Single layers that contain chlorine: maximum atomic spin moment and band gap

Below are the maximum atomic spin moment and band gap of 7 single layers that contain chlorine. All values come from HSE06 calculations run in the unnamed code. As input, the calculations used structures previously relaxed with PBEsol.

\begin{tabular}{lrr}
\hline
crystal & max. spin moment of an atom (μB) & band gap (eV) \\
\hline
CdNiCl4 & 1.678 & 4.433 \\
MgNiCl4 & 1.671 & 4.418 \\
NiHgCl4 & 1.674 & 3.820 \\
MnNiCl4 & 4.448 & 3.547 \\
CrClO & 2.460 & 3.450 \\
CuCl2 & 0.648 & 2.468 \\
CoPd5Cl2 & 2.585 & 0.000 \\
\hline
\end{tabular}

Ranked by maximum atomic spin moment, MnNiCl4 stands at the top with 4.448 μB and CuCl2 at the bottom with 0.648 μB. Here, maximum atomic spin moment seems unrelated to band gap.